We consider 13 crystals of three elements. Their band gaps, given in the table, are results of G0W0@PBEsol calculations carried out in VASP. It should be mentioned that the crystal structures had been relaxed with PBEsol before these values were calculated. It should be kept in mind that the mean atomic mass follows from the formula alone and is not a computed result.

```json
[
  {"crystal": "TiPtGe (half-Heusler)", "mean atomic mass (u)": 105, "band gap (eV)": 1.3},
  {"crystal": "NaLiS (half-Heusler)", "mean atomic mass (u)": 21, "band gap (eV)": 4.8},
  {"crystal": "NaHO (R3m)", "mean atomic mass (u)": 13, "band gap (eV)": 6.4},
  {"crystal": "ZrPtGe (half-Heusler)", "mean atomic mass (u)": 120, "band gap (eV)": 1.5},
  {"crystal": "ZrHfS4 (P-4m2)", "mean atomic mass (u)": 66, "band gap (eV)": 1.3},
  {"crystal": "MgZnO2 (Pmm2)", "mean atomic mass (u)": 30, "band gap (eV)": 3.2},
  {"crystal": "VCoSi (half-Heusler)", "mean atomic mass (u)": 46, "band gap (eV)": 0.8},
  {"crystal": "BaAg2S2 (P-3m1)", "mean atomic mass (u)": 83, "band gap (eV)": 1.6},
  {"crystal": "Tl3SbTe3 (R3m)", "mean atomic mass (u)": 160, "band gap (eV)": 0.5},
  {"crystal": "TaCu3S4 (P-43m)", "mean atomic mass (u)": 62, "band gap (eV)": 2.8},
  {"crystal": "Ga2AsBr (Pmn2_1)", "mean atomic mass (u)": 74, "band gap (eV)": 1.2},
  {"crystal": "VGaO4 (P-42_1m)", "mean atomic mass (u)": 31, "band gap (eV)": 1.9},
  {"crystal": "TiGeO4 (P6_3mc)", "mean atomic mass (u)": 31, "band gap (eV)": 7.1}
]
```

A higher mean atomic mass is generally accompanied by a smaller band gap in this table. The tendency does not hold in every case. Compare ZrPtGe and VCoSi: the former has the higher mean atomic mass (120 u against 46 u), but its band gap is larger (1.5 eV against 0.8 eV). For the 4 crystals that contain oxygen, the mean band gap amounts to 4.7 eV, compared with 1.8 eV for the remainder of the table.